# Table of crystals of space group I-4m2 that contain nitrogen with computed elastic constant C13, minimum optical phonon frequency and maximum zone-centre phonon frequency without LO shift

We computed elastic constant C13, minimum optical phonon frequency and maximum zone-centre phonon frequency without LO shift with PET-OMat-S in UPET for 15 crystals of space group I-4m2 that contain nitrogen, and the table gives the results.

| crystal | C13 (GPa) | min. optical phonon at Γ (cm⁻¹) | max. phonon at Γ, no LO shift (cm⁻¹) |
|---|---|---|---|
| YSc2InN4 | 104.78 | 117 | 494.5 |
| AlGa2PN2 | 98.41 | 115 | 589.6 |
| Al2GaAsN2 | 91.45 | 127 | 576.9 |
| Ga3B2N5 | 155.96 | 128 | 1002.3 |
| In5As2N3 | 68.48 | 37 | 439.8 |
| B3PN2 | 155.07 | 316 | 966.8 |
| Al2InB5N8 | 155.33 | 102 | 1011.4 |
| GaB2PN2 | 115.98 | 217 | 881.0 |
| AlGa2P2N | 67.74 | 115 | 500.5 |
| Al2InP2N | 72.14 | 81 | 471.6 |
| AlIn2N3 | 112.74 | 103 | 625.5 |
| In5As4N | 43.62 | 40 | 355.9 |
| Al2InAs2N | 63.78 | 57 | 434.1 |
| Ga2InSbN2 | 70.35 | 61 | 461.4 |
| Ti2Ru2CN | 127.42 | 41 | 600.4 |

Of all entries, Al2InB5N8 has the highest maximum zone-centre phonon frequency without LO shift, at 1011.4 cm⁻¹, and In5As4N the lowest, at 355.9 cm⁻¹. The elastic constant C13 and the maximum zone-centre phonon frequency without LO shift tend to go up together: where the elastic constant C13 is higher, the maximum zone-centre phonon frequency without LO shift is mostly higher as well. Look at YSc2InN4 and Al2GaAsN2 to see that the rule is not strict: YSc2InN4 has a higher elastic constant C13 (104.78 GPa against 91.45 GPa), but a lower maximum zone-centre phonon frequency without LO shift (494.5 cm⁻¹ against 576.9 cm⁻¹). The same thing happens with Al2InP2N and AlGa2P2N. Here Al2InP2N has the higher elastic constant C13, 72.14 GPa against 67.74 GPa, yet its maximum zone-centre phonon frequency without LO shift is lower: 471.6 cm⁻¹ for Al2InP2N and 500.5 cm⁻¹ for AlGa2P2N. Taking the 4 crystals that contain boron on their own gives a mean maximum zone-centre phonon frequency without LO shift of 965.4 cm⁻¹, against 504.6 cm⁻¹ for the others.